Calculated reflectance at 589 nm, extinction coefficient at 589 nm and refractive index at 193 nm of crystals of three elements

The following 13 crystals of three elements are listed with their reflectance at 589 nm, extinction coefficient at 589 nm and refractive index at 193 nm, as calculated with r2SCAN (shifted to the HSEsol gap) in the program VASP.

| crystal | reflectance at 589 nm (%) | extinction coefficient at 589 nm | refractive index at 193 nm |
|---|---|---|---|
| AlCuS2 (Pmn2_1) | 21 | 0.1 | 2.622 |
| Mn3WO6 (R-3) | 20 | 0.0 | 2.331 |
| GeSiO3 (cubic perovskite) | 19 | 0.0 | 2.318 |
| AlCuS2 (I-42d) | 18 | 0.0 | 2.273 |
| TiGeO3 (cubic perovskite) | 25 | 0.0 | 2.256 |
| Mn3TeO6 (R-3) | 11 | 0.0 | 2.228 |
| ZrGeO3 (cubic perovskite) | 23 | 0.0 | 1.740 |
| HfGeO3 (cubic perovskite) | 22 | 0.0 | 1.710 |
| GeSnO3 (cubic perovskite) | 19 | 0.0 | 1.327 |
| Pb3Te2Se (I4/mmm) | 60 | 3.0 | 1.254 |
| Mg2ZnAs2 (P3m1) | 36 | 0.2 | 1.230 |
| Mg2HgAs2 (P3m1) | 44 | 1.5 | 1.109 |
| Ge3Te2Se (I4/mmm) | 76 | 6.7 | 1.039 |

Crystals with a higher extinction coefficient at 589 nm tend to have a higher reflectance at 589 nm as well. One counterexample is AlCuS2 (Pmn2_1), whose extinction coefficient at 589 nm of 0.1 is higher than that of TiGeO3 (0.0), although its reflectance at 589 nm, 21 %, is lower than the 25 % of TiGeO3. A steady fall in reflectance at 589 nm is seen in TiGeO3 25 %, ZrGeO3 23 %, HfGeO3 22 %, where one element moves down its group and the rest stays unchanged. Of the crystals in the table, Ge3Te2Se has the highest reflectance at 589 nm at 76 %, and Mn3TeO6 has the lowest, at 11 %. A mean reflectance at 589 nm of 49 % is found for the 3 crystals that contain tellurium, against 25 % for all other entries.